# Refractive index and effective hole mass calculated for crystals that contain lithium

We consider 7 crystals that contain lithium. Their refractive index and effective hole mass were calculated at the PBE level with the unnamed plane-wave code and are listed in the table.

| crystal | long-wavelength refractive index | hole mass (mₑ) |
|---|---|---|
| LiAlO2 (R-3m) | 1.8 | 1.82 |
| K2Li2GeSe4 (Fddd) | 2.3 | 1.10 |
| Li2Te (antifluorite) | 2.2 | 0.47 |
| LiAgCl2 (Pmn2_1) | 1.8 | 1.94 |
| Li2S (antifluorite) | 2.0 | 0.73 |
| Li2O (antifluorite) | 1.7 | 1.37 |
| Li2Se (antifluorite) | 2.1 | 0.58 |

The effective hole mass and the refractive index broadly move in opposite directions: a larger effective hole mass usually goes with a lower refractive index. K2Li2GeSe4 runs against this trend. Its effective hole mass is larger than that of Li2Se (1.10 mₑ against 0.58 mₑ), yet its refractive index is higher (2.3 against 2.1).